**Crystals of space group Pm and their Young's modulus, minimum optical phonon frequency and bulk modulus**

For 13 crystals of space group Pm I have computed the Young's modulus, minimum optical phonon frequency and bulk modulus with PET-MAD-S 1.6, using UPET 0.3.1. The results are collected in the table below. I have included the mean atomic mass for reference. It is taken from the formula, not computed.

| crystal | Young's modulus (GPa) | min. optical phonon at Γ (cm⁻¹) | mean atomic mass (u) | bulk modulus (GPa) |
|---|---|---|---|---|
| Si5C7 | 443.93 | 155.14 | 18.7 | 221.1 |
| AlGa3In4AsN7 | 176.21 | 73.79 | 54.3 | 142.6 |
| ZrHfAs2P2 | 179.70 | 83.28 | 80.3 | 114.2 |
| Ga3BiN4 | 89.72 | 83.45 | 59.3 | 144.6 |
| Zr3HfSi4 | 220.00 | 120.56 | 70.6 | 131.5 |
| Al2Ga4SbAs5 | 93.13 | 53.36 | 69.1 | 61.4 |
| Ti2IrMoSi4 | 170.44 | 111.44 | 62.0 | 166.3 |
| AlAuRu3B7 | 142.20 | 54.17 | 50.2 | 125.8 |
| HfNb3Si2Ge2 | 206.23 | 109.94 | 82.3 | 160.0 |
| Al2Ga4SbN5 | 192.58 | 76.90 | 43.7 | 133.1 |
| Si7Sn9 | 73.07 | 32.99 | 79.1 | 54.4 |
| Si3Ge4Pb | 90.97 | 32.85 | 72.7 | 65.4 |
| AlGa2AsN4 | 199.34 | 120.89 | 37.2 | 150.2 |

Of the crystals in the table, Si5C7 has the highest minimum optical phonon frequency, 155.14 cm⁻¹, and Si3Ge4Pb the lowest, 32.85 cm⁻¹. Looking down the table, I see that the crystals with a higher minimum optical phonon frequency mostly show a higher bulk modulus too.

I note an exception in Zr3HfSi4 and Ga3BiN4. Although Zr3HfSi4 has a higher minimum optical phonon frequency (120.56 cm⁻¹) than Ga3BiN4 (83.45 cm⁻¹), its bulk modulus of 131.5 GPa is lower than the 144.6 GPa found for Ga3BiN4. I find another exception in ZrHfAs2P2 and AlGa3In4AsN7. With a minimum optical phonon frequency of 83.28 cm⁻¹, ZrHfAs2P2 exceeds AlGa3In4AsN7 (73.79 cm⁻¹), but the bulk modulus of ZrHfAs2P2, 114.2 GPa, is lower than the 142.6 GPa found for AlGa3In4AsN7.